### Surface energy and work function of films with (010) faces

The table lists the surface energy and work function of 16 films with (010) faces, calculated with PBEsol in VASP 6.6.1.

| crystal | crystal structure | film | surface energy (J/m²) | work function (eV) |
|---|---|---|---|---|
| TiTaSi2(010) | Pmc2_1 | 10.0 Å | 2.7 | 4.244 |
| ZrTaN2(010) | C2/m | 6.1 Å | 2.6 | 3.814 |
| CoPtSi2(010) | Pmc2_1 | 5.9 Å | 2.4 | 4.804 |
| TiAl2CoNi2(010) | Amm2 | 8.1 Å | 2.0 | 4.592 |
| Co2CuAg(010) | Cm | 3.9 Å | 1.9 | 4.452 |
| TiSiGe(010) | C2/c | 4.2 Å | 1.7 | 4.570 |
| ZrGe2(010) | Cmcm | 14.9 Å | 1.4 | 4.256 |
| NaCo2AgO4(010) | C2/m | 4.3 Å | 1.4 | 3.978 |
| RuTe2(010) | Pnnm | 12.8 Å | 1.2 | 4.674 |
| PdGe(010) | Pnma | 3.6 Å | 1.1 | 4.813 |
| Y2AlSi2Sn(010) | C2/m | 6.2 Å | 1.1 | 3.765 |
| NbVO4(010) | P2_1/c | 9.4 Å | 1.0 | 5.293 |
| Cu3AuSn4(010) | C2/m | 10.5 Å | 0.9 | 4.398 |
| CuF2(010) | P2_1/c | 9.3 Å | 0.5 | 7.264 |
| PdPtTe4(010) | P2_1/c | 13.5 Å | 0.4 | 4.610 |
| Li2RuSb2(010) | Cmcm | 14.0 Å | 0.2 | 3.895 |

Across the table, the surface energy and the work function vary without any evident connection. On average, the surface energy is 2.1 J/m² for the 3 crystals that contain titanium and 1.2 J/m² for the rest. The surface energy ranges from 0.2 J/m² for Li2RuSb2(010) to 2.7 J/m² for TiTaSi2(010).